**Computed band gaps of crystals that contain nickel**

Here are 10 crystals that contain nickel with their band gaps, calculated with HSE06 using VASP 6.6.1. For the geometries, I used structures relaxed with PBE. Only the mean atomic mass is not a result of the calculations, since it follows from the formula.

| crystal | mean atomic mass (u) | band gap (eV) |
|---|---|---|
| LuNiSb (half-Heusler) | 118 | 0.4 |
| HfNiSi (half-Heusler) | 88 | 0.8 |
| Cs2Ni3Se4 (Fmmm) | 84 | 2.0 |
| ScNiSb (half-Heusler) | 75 | 0.4 |
| Y2TiNiO6 (P2_1/c) | 38 | 4.2 |
| KNiF3 (P4/mmm) | 31 | 5.3 |
| CaNiSi2O6 (C2/c) | 25 | 5.7 |
| Na2NiF6 (Fm-3m) | 24 | 4.0 |
| NiPdH4S2O10 (P-1) | 22 | 3.2 |
| NiH2SO5 (C2/c) | 19 | 5.3 |

Averaged over the 4 crystals that contain oxygen, the band gap comes to 4.6 eV. For the rest it is 2.1 eV. There is a tendency for a larger band gap to come with a lower mean atomic mass. Against this, KNiF3 has a larger band gap than NiPdH4S2O10 (5.3 eV against 3.2 eV), while its mean atomic mass is higher: 31 u against 22 u.